Listed below are 7 point defects in crystals that contain aluminium together with their maximum gap near the Fermi level and maximum atomic spin moment. All values were obtained from HSE06 calculations performed in VASP. Before the present calculations, each structure was relaxed with LDA.

| crystal | crystal structure | defect | max. gap near the Fermi level (eV) | max. spin moment of an atom (μB) |
|---|---|---|---|---|
| GaAl3N4 | P3m1 | Al vacancy (site 3 of 3), cell of 31 atoms | 1.711 | 0.5 |
| Al5InN6 | P3m1 | 5.56% C | 1.227 | 0.3 |
| ScAl5N6 | R3 | N vacancy (site 2 of 4), cell of 23 atoms | 1.521 | 0.3 |
| Al2CdTe4 | I-4 | Sb-doped, cell of 35 atoms | 0.873 | 0.2 |
| Al2O3 | R-3c | Zn-doped, cell of 40 atoms | 7.053 | 0.1 |
| AlBN2 | – | Si-doped, sheet, cell of 32 atoms | 2.547 | 0.1 |
| AlB3As2P2 | R3m | Al-on-As antisite (3-fold site), cell of 32 atoms | 0.594 | 0.0 |

Within the present data, the maximum gap near the Fermi level gives little indication of the maximum atomic spin moment. Values of the maximum atomic spin moment lie between 0.0 μB, for the Al-on-As antisite in AlB3As2P2, and 0.5 μB, for the Al vacancy in GaAl3N4. Of the crystals listed, 4 contain nitrogen. Their mean maximum atomic spin moment is 0.3 μB, against 0.1 μB for the remainder.